## Calculated values of lattice parameter a and minimum direct gap across crystals of space group Fm-3m that contain chlorine

Using vdW-DF-cx as implemented in SIESTA, we computed the lattice parameter a and minimum direct gap of 8 crystals of space group Fm-3m that contain chlorine. The table below summarizes these values. These results do not indicate whether each crystal can be made in practice, and some of the structures exist only on paper.

```
crystal       a (Å)  minimum direct gap (eV)
Cs2LiLaCl6  10.6426                     4.70
K3LaCl6     11.3722                     4.65
Cs2AgBiCl6  10.7730                     2.72
Cs2AgAsCl6  10.3918                     2.25
Cs2SnCl6    10.3760                     2.19
Rb2TiCl6     9.8775                     2.11
Rb2SnCl6    10.1038                     2.03
Cs2InAgCl6  10.4770                     0.87
```

In general, the lattice parameter a is larger where the minimum direct gap is larger, although the trend is not strict. Compare Cs2SnCl6 with Cs2InAgCl6. The minimum direct gap is larger for Cs2SnCl6 (2.19 eV against 0.87 eV), but the lattice parameter a of Cs2SnCl6 is smaller (10.3760 Å against 10.4770 Å). Of all the entries, K3LaCl6 reaches the largest lattice parameter a, 11.3722 Å, whereas Rb2TiCl6 shows the smallest, 9.8775 Å.